Density of states near the Fermi level, mean nearest-neighbour distance and density across crystals that contain sulfur

I ran PW91 calculations in SIESTA for 12 crystals that contain sulfur, and the table collects the resulting density of states near the Fermi level, mean nearest-neighbour distance and density. The mean atomic mass column comes from the chemical formula alone, not from the calculations.

| crystal | structure | DOS within 0.2 eV of the Fermi level (states/eV per atom) | mean nearest-neighbour distance (Å) | mean atomic mass (u) | density (g/cm³) |
|---|---|---|---|---|---|
| YS | rock salt | 0.46 | 2.7664 | 60.5 | 4.744 |
| CdCu4S5 | R3m | 0.78 | 2.2945 | 52.7 | 4.542 |
| TaInS2 | P-6m2 | 0.37 | 2.5915 | 90.0 | 6.899 |
| LaTiSO2 | P4/mmm | 0.39 | 2.2480 | 50.2 | 5.420 |
| HgSnS2 | P4/mmm | 0.22 | 2.8276 | 95.9 | 7.009 |
| LuS | rock salt | 0.42 | 2.6936 | 103.5 | 8.796 |
| InTlSeS | P4/mmm | 0.53 | 2.9518 | 107.6 | 6.851 |
| Ba2CuS3 | P-6 | 0.73 | 2.5112 | 72.4 | 3.409 |
| Hg2SeS | R-3m | 0.43 | 2.8321 | 128.1 | 9.172 |
| LaS | rock salt | 0.59 | 2.9537 | 85.5 | 5.508 |
| NbSnS4 | Cmmm | 0.35 | 2.4888 | 56.6 | 4.082 |
| TaSnS4 | Cmmm | 0.32 | 2.4772 | 71.3 | 5.131 |

- The largest mean nearest-neighbour distance in the table belongs to LaS (2.9537 Å), and the smallest to LaTiSO2 (2.2480 Å).
- The mean atomic mass and the mean nearest-neighbour distance broadly move together here. A higher mean atomic mass usually means a larger mean nearest-neighbour distance, though not in every case.
- The trend does not hold everywhere. LuS has a higher mean atomic mass than LaS (103.5 u vs. 85.5 u), and still its mean nearest-neighbour distance (2.6936 Å) is smaller than that of LaS (2.9537 Å).
- A similar case is TaInS2 against YS. The mean atomic mass of TaInS2 is higher (90.0 u versus 60.5 u), but its mean nearest-neighbour distance of 2.5915 Å is smaller than the 2.7664 Å of YS.

With PW91, volumes usually come out a little larger than measured, so the densities end up slightly low.